## Data set: lattice parameter a and Young's modulus of crystals with the bcc structure

GPAW 26.7.0 was used with LDA to calculate the lattice parameter a and Young's modulus of the 6 crystals with the bcc structure tabulated below.

```
crystal   a (Å)  Young's modulus (GPa)
Nb       3.2425                   66.0
V        2.9319                   89.6
Cr       2.7899                  350.7
Li       3.3715                   11.7
Tl       3.7806                   22.0
W        3.1309                  413.1
```

Of the crystals listed, Li has the lowest Young's modulus (11.7 GPa) and W the highest (413.1 GPa). Crystals with a higher Young's modulus generally have a smaller lattice parameter a, although the pattern is not without exceptions. The trend does not hold for Tl and Li. Although Tl has the higher Young's modulus of the two (22.0 GPa versus 11.7 GPa), its lattice parameter a of 3.7806 Å is larger than that of Li (3.3715 Å).